Calculated Poisson's ratio, longitudinal speed of sound, volume per atom and Debye temperature for crystals of space group P3m1 that contain carbon

The numbers in this table are calculated, not measured: Poisson's ratio, longitudinal speed of sound, volume per atom and Debye temperature for 9 crystals of space group P3m1 that contain carbon, from PET-OMat-S runs in UPET.

| crystal | Poisson's ratio | longitudinal speed of sound (km/s) | volume per atom (Å³) | elastic Debye temperature (K) |
|---|---|---|---|---|
| VSnPbC | 0.3061 | 3.66 | 21.4 | 231.81 |
| TaRuCN | 0.4075 | 5.08 | 10.8 | 307.07 |
| MoSiC2 | 0.3649 | 7.36 | 11.6 | 502.89 |
| TaSi3C4 | 0.2584 | 7.85 | 11.4 | 657.92 |
| TaSi4C5 | 0.2438 | 8.40 | 11.2 | 720.63 |
| NbSi3C4 | 0.2739 | 9.05 | 11.5 | 742.10 |
| VMoC2 | 0.2616 | 8.90 | 9.9 | 780.31 |
| VSi3C4 | 0.2548 | 10.05 | 10.8 | 862.89 |
| VSi5C6 | 0.2337 | 10.59 | 10.7 | 934.98 |

Of all crystals in the table, TaRuCN has the highest Poisson's ratio (0.4075) and VSi5C6 the lowest Poisson's ratio (0.2337). There is a general tendency for a higher Debye temperature to come with a lower Poisson's ratio. Compare NbSi3C4 with TaSi3C4: Debye temperature is 742.10 K and 657.92 K, Poisson's ratio is 0.2739 and 0.2584. So NbSi3C4 has the higher Debye temperature but the higher Poisson's ratio. Splitting the table: the 6 crystals that contain silicon average 0.2716 in Poisson's ratio, the rest 0.3251.